## The shear modulus and Fermi velocity of crystals of space group R3m

Using the unnamed code and PBEsol, we obtained the shear modulus and Fermi velocity of 14 crystals of space group R3m, listed in the table that follows.

\begin{tabular}{lrr}
\hline
crystal & shear modulus (GPa) & mean Fermi velocity (×10⁵ m/s) \\
\hline
BaZn2Ni & 18 & 4.6 \\
WMoC & 142 & 5.9 \\
TaGeC2 & 85 & 4.5 \\
HfTaC & 56 & 4.2 \\
TiWN & 89 & 4.1 \\
Ti2GaN & 118 & 3.4 \\
AlGaPN & 59 & 5.4 \\
NbSiC2 & 78 & 3.4 \\
V2GaC & 136 & 3.3 \\
NbWC & 82 & 5.1 \\
CuAgSn & 21 & 9.4 \\
ZrTiGe & 33 & 2.2 \\
VWN & 100 & 3.5 \\
MoSiC2 & 99 & 3.1 \\
\hline
\end{tabular}

The shear modulus and the Fermi velocity vary largely independently of each other across the table. Splitting the table, we find a mean Fermi velocity of 3.2 ×10⁵ m/s for the 3 crystals that contain titanium and of 4.8 ×10⁵ m/s for all others. Looking at the Fermi velocity, the largest value belongs to CuAgSn (9.4 ×10⁵ m/s) and the smallest to ZrTiGe (2.2 ×10⁵ m/s).